# Defect formation energy and maximum shift of a host atom in point defects in crystals that contain antimony

This table gives calculated values of the defect formation energy and maximum shift of a host atom for 7 point defects in crystals that contain antimony. The calculations were carried out with rev-vdW-DF2 in VASP.

| crystal | crystal structure | defect | defect formation energy (eV) | max. shift of a host atom (Å) |
|---|---|---|---|---|
| SnBiSbTe4 | R3m | Te-on-Bi antisite, cell of 28 atoms | 1.2 | 0.12 |
| GeSb4Te7 | P-3m1 | Ge-on-Te antisite (site 4 of 4), cell of 36 atoms | 1.5 | 0.20 |
| GeSb2Te4 | R3m | Ge interstitial, cell of 29 atoms | 1.7 | 0.36 |
| GeSb2Te2S2 | R3m | Sb interstitial, cell of 29 atoms | 1.7 | 1.73 |
| GeBiSb3Te7 | P3m1 | Sb interstitial, cell of 37 atoms | 2.2 | 0.45 |
| GeBiSbTe4 | R3m | Ge interstitial, cell of 29 atoms | 1.7 | 0.38 |
| GeBiSbSe4 | – | Bi-on-Sb antisite, sheet, cell of 28 atoms | −0.3 | 0.08 |

As a rule, though not without exceptions, the crystals whose defect formation energy is higher are also those whose maximum shift of a host atom is larger. Not every pair follows this rule. With 2.2 eV against 1.7 eV, the Sb interstitial in GeBiSb3Te7 has a higher defect formation energy than the Sb interstitial in GeSb2Te2S2, but its maximum shift of a host atom is smaller: 0.45 Å compared with 1.73 Å. Each defect is taken to be neutral, and its energy is computed for atoms exchanged with the pure elements.